Crystals of space group P-6m2: elastic constant C13, volume per atom, density and band gap

This table holds calculated values of elastic constant C13, volume per atom, density and band gap for 8 crystals of space group P-6m2. The calculations used rVV10 and were run in VASP.

```
crystal  C13 (GPa)  volume per atom (Å³)  density (g/cm³)  band gap (eV)
WMoSe4        14.5                  21.5            7.677            0.8
WMoTe4        14.1                  26.8            8.171            0.7
W3MoTe8       15.4                  26.8            8.613            0.7
GePbC2         8.5                  19.0            6.639            0.0
W3MoSe8       15.5                  21.5            8.230            0.8
WMoS4         13.3                  18.6            6.085            0.9
NbWTe4        16.6                  27.5            7.921            0.0
NbWS4         11.5                  19.3            5.813            0.0
```

The elastic constant C13 spans from 8.5 GPa for GePbC2 to 16.6 GPa for NbWTe4. As the volume per atom grows, the elastic constant C13 tends to grow with it, though not in every case. An exception appears between WMoTe4 (volume per atom 26.8 Å³, elastic constant C13 14.1 GPa) and W3MoSe8 (volume per atom 21.5 Å³, elastic constant C13 15.5 GPa). The volume per atom is larger for WMoTe4, but its elastic constant C13 is lower. Each step in WMoS4 13.3 GPa, WMoSe4 14.5 GPa, WMoTe4 14.1 GPa takes one element one period further down its group, yet the elastic constant C13 goes up at some steps and down at others.